**Calculated band gap and elastic constant C12 for crystals that contain aluminium**

The table below contains 10 crystals that contain aluminium. For each of them it gives the band gap and elastic constant C12, which were calculated with vdW-DF-C09 using SIESTA 5.4.2.

```
crystal            band gap (eV)  C12 (GPa)
AlN (P-6m2)                 1.45        319
Al2PN (R3m)                 0.00         63
MgAlAg2 (Heusler)           0.00         82
MnAlCoSi (F-43m)            0.00        148
AlPSe4 (I-4)                0.94         10
GaAlAs2 (R3m)               0.82         43
Al2Ru (I4/mmm)              0.00        115
GaAlSb2 (R3m)               0.29         33
ScAlBi2O6 (R3)              1.71        145
Al2TeSe (R3m)               1.00         23
```

The elastic constant C12 does not follow the band gap in any clear way here. AlN has the highest elastic constant C12 in this set, 319 GPa, while AlPSe4 has the lowest, 10 GPa.